Calculations with rev-vdW-DF2 in VASP 6.6.1 give the formation energy and lattice parameter a shown here. The set holds 9 crystals of space group P-6m2 that contain sulfur. The mean atomic mass is not a calculated result. It follows from the formula.

```
crystal   formation energy (eV/atom)  a (Å)  mean atomic mass (u)
MgCdS2                       −0.8656  4.198                  50.2
Mo3SnS8                      −0.7505  3.276                  55.3
TiWMo2S8                     −1.0823  3.202                  56.7
NbW3S8                       −1.0190  3.206                  75.1
NbWSe2S2                     −0.8893  3.313                  83.1
ZnPbS2                       −0.4998  3.898                  84.2
CdHgS2                       −0.2227  4.227                  94.3
CdPbS2                       −0.3822  4.183                  95.9
HgPbS2                       −0.1589  4.180                 118.0
```

In most cases, the formation energy is higher when the lattice parameter a is larger. This is a tendency, not a law. MgCdS2 goes against this. Its lattice parameter a is larger than that of ZnPbS2, 4.198 Å against 3.898 Å. Yet its formation energy is lower: −0.8656 eV/atom against −0.4998 eV/atom. MgCdS2 and CdHgS2 have nearly the same lattice parameter a, 4.198 Å and 4.227 Å. Their formation energy differs clearly: −0.8656 eV/atom against −0.2227 eV/atom.